For 12 crystals of space group Pm that contain germanium, the lattice parameter b, formation energy and lattice parameter a were calculated with PW91 in SIESTA 5.4.2. The values are collected in the following table.

| crystal | b (Å) | formation energy (eV/atom) | a (Å) |
|---|---|---|---|
| Si3GeSn2N8 | 3.1356 | -0.40 | 7.9252 |
| PdPtSiGe | 3.5800 | -0.49 | 5.8405 |
| Pd3PtSi2Ge2 | 3.5970 | -0.46 | 5.7366 |
| NiPd3Si3Ge | 3.4120 | -0.43 | 5.6567 |
| Ni2Pd2SiGe3 | 3.5161 | -0.34 | 5.6383 |
| PtIr3Si2Ge2 | 3.5559 | -0.46 | 5.5955 |
| Ni2Pt2Si3Ge | 3.5289 | -0.50 | 5.4558 |
| Ni2Ir2Si3Ge | 3.4764 | -0.49 | 5.3335 |
| Co2Ni2Si3Ge | 3.2093 | -0.42 | 5.2928 |
| Co3NiSi3Ge | 3.1601 | -0.39 | 5.2686 |
| ZrTiSiGe | 3.7963 | -0.74 | 5.2613 |
| Ni4Si3Ge | 3.3967 | -0.41 | 5.2500 |

With 3.7963 Å, the lattice parameter b of ZrTiSiGe is the largest in the table. That of Si3GeSn2N8, 3.1356 Å, is the smallest. The table shows a tendency for the lattice parameter b to be smaller in crystals whose formation energy is higher. The comparison of Ni2Pd2SiGe3 with Co2Ni2Si3Ge departs from the trend: the formation energy is -0.34 eV/atom for Ni2Pd2SiGe3 and -0.42 eV/atom for Co2Ni2Si3Ge, but the lattice parameter b is 3.5161 Å and 3.2093 Å, so Ni2Pd2SiGe3 has the larger value. Pd3PtSi2Ge2 and Ni2Pt2Si3Ge form a further exception: the higher formation energy belongs to Pd3PtSi2Ge2 (-0.46 eV/atom compared with -0.50 eV/atom), yet its lattice parameter b is larger (3.5970 Å compared with 3.5289 Å). A mean lattice parameter b of 3.5655 Å is found for the 4 crystals that contain platinum, compared with 3.3878 Å for the rest. The calculations say nothing about whether these crystals can all be made. Some of them exist only on paper.